Table of lattice parameter a and product of resistivity and mean free path for crystals with the bcc structure

This table collects calculated lattice parameter a and product of resistivity and mean free path for 6 crystals with the bcc structure, obtained with SCAN in VASP 6.6.1.

| crystal | a (Å) | resistivity × mean free path (×10⁻¹⁶ Ω m²) |
|---|---|---|
| Cr | 2.8087 | 5.968 |
| V | 2.9746 | 3.413 |
| Mo | 3.1481 | 6.194 |
| W | 3.1530 | 8.031 |
| Ta | 3.2719 | 4.050 |
| Nb | 3.3126 | 3.968 |

No clear tendency links the lattice parameter a of these crystals to their product of resistivity and mean free path. The largest lattice parameter a in the table belongs to Nb (3.3126 Å), the smallest to Cr (2.8087 Å).